Results on band gap and effective hole mass for crystals that contain iodine

The following table gives calculated values for 8 crystals that contain iodine. The band gap and effective hole mass were computed with PBE+D3(BJ), and all runs were performed with GPAW 26.7.0.

<table>
<tr><th>crystal</th><th>band gap (eV)</th><th>hole mass (mₑ)</th></tr>
<tr><td>Mg2PbIBr5 (Pm)</td><td>2.74</td><td>1.75</td></tr>
<tr><td>Cs2RbI3 (I4/mmm)</td><td>3.93</td><td>1.26</td></tr>
<tr><td>HfAsI (P3m1)</td><td>1.21</td><td>1.21</td></tr>
<tr><td>MnPbI2Cl2 (P2/m)</td><td>1.65</td><td>1.03</td></tr>
<tr><td>MgPb3I8 (P2/m)</td><td>2.39</td><td>1.00</td></tr>
<tr><td>ZrZnI6 (R3)</td><td>1.39</td><td>0.66</td></tr>
<tr><td>ScAuI4 (C2/m)</td><td>0.33</td><td>0.59</td></tr>
<tr><td>HgI2 (P4_2/nmc)</td><td>1.13</td><td>0.44</td></tr>
</table>

The table shows a tendency for band gap and effective hole mass to increase together, though not without exceptions. MgPb3I8 and HfAsI form an exception: the larger band gap belongs to MgPb3I8 (2.39 eV, compared with 1.21 eV), whereas its effective hole mass (1.00 mₑ) is smaller than that of HfAsI (1.21 mₑ). For the 3 entries that contain lead, the mean effective hole mass amounts to 1.26 mₑ, as against 0.83 mₑ for the remainder.